## How carbon vacancies in crystals that contain carbon compare in defect formation energy, maximum shift of a host atom and outward shift of the neighbours

What follows are the calculated defect formation energy, maximum shift of a host atom and outward shift of the neighbours of 9 carbon vacancies in crystals that contain carbon. The method was MACE-MPA-0+D3(BJ), and the program was MACE.

| crystal | crystal structure | defect | defect formation energy (eV) | max. shift of a host atom (Å) | mean outward shift of neighbours (Å) |
|---|---|---|---|---|---|
| HfSiC2 | P3m1 | C vacancy (site 3 of 6), cell of 35 atoms | -0.53 | 0.52 | 0.16 |
| ZrSiC2 | P3m1 | C vacancy (next to 4 Zr), cell of 31 atoms | -0.01 | 0.55 | 0.12 |
| SiSnC2 | P3m1 | C vacancy (next to 1 Si), cell of 31 atoms | 0.19 | 0.16 | -0.01 |
| Al2TeC | R3m | C vacancy, cell of 27 atoms | 0.62 | 0.59 | 0.10 |
| Si5SnC6 | P3m1 | C vacancy (site 1 of 6), cell of 47 atoms | 2.36 | 0.14 | -0.02 |
| SiC | P3m1 | C vacancy (site 4 of 5), cell of 39 atoms | 2.56 | 0.11 | -0.07 |
| Si4SnC5 | P3m1 | C vacancy (site 4 of 5), cell of 29 atoms | 3.28 | 0.21 | -0.08 |
| ZnCdC2O6 | R-3 | C vacancy, cell of 39 atoms | 9.07 | 0.21 | -0.19 |
| ZnCO3 | R-3c | C vacancy, cell of 39 atoms | 9.09 | 0.09 | -0.03 |

At the top of the outward shift of the neighbours scale sits the C vacancy in HfSiC2, with 0.16 Å. At the bottom sits the C vacancy in ZnCdC2O6, with -0.19 Å. Crystals with a higher defect formation energy tend to have a smaller outward shift of the neighbours. The tendency does not hold for the C vacancy in ZnCO3 and the C vacancy in Si4SnC5. Of the two, the C vacancy in ZnCO3 has the higher defect formation energy, at 9.09 eV compared with 3.28 eV. But its outward shift of the neighbours of -0.03 Å is larger than the -0.08 Å of the C vacancy in Si4SnC5. Take the C vacancy in ZnCdC2O6 and the C vacancy in ZnCO3. Their defect formation energy is almost equal, at 9.07 eV and 9.09 eV. Yet the outward shift of the neighbours is -0.19 Å for one and -0.03 Å for the other. All defects here are neutral. Their energies assume that atoms are exchanged with the pure elements.